## Gap between filled and empty levels and maximum atomic spin moment for a set of point defects in crystals that contain chlorine

Calculations with LDA in GPAW give the gap between filled and empty levels and maximum atomic spin moment for each of the 6 point defects in crystals that contain chlorine in the table. Before these calculations, the structures had been relaxed with r2SCAN+D3(BJ).

\begin{tabular}{lrrrr}
\hline
crystal & crystal structure & defect & gap between filled and empty levels (eV) & max. spin moment of an atom (μB) \\
\hline
SbI3Cl8 & P-1 & 16.7\% Se & 0.00 & 0.16 \\
NbCl3O & P-42\_1m & 25\% N & 0.00 & 0.30 \\
TaI2Cl2 & Immm & I vacancy (site 2 of 2), cell of 29 atoms & 0.03 & 0.21 \\
Mg3ICl5 & P31m & Cu interstitial, cell of 28 atoms & 0.07 & 0.22 \\
ZrI2Cl2 & P2/c & S-doped, cell of 30 atoms & 0.28 & 0.25 \\
BeCl2 & Ibam & Be vacancy, cell of 29 atoms & 0.44 & 0.22 \\
\hline
\end{tabular}

Comparing the gap between filled and empty levels with the maximum atomic spin moment, no clear pattern appears in these data.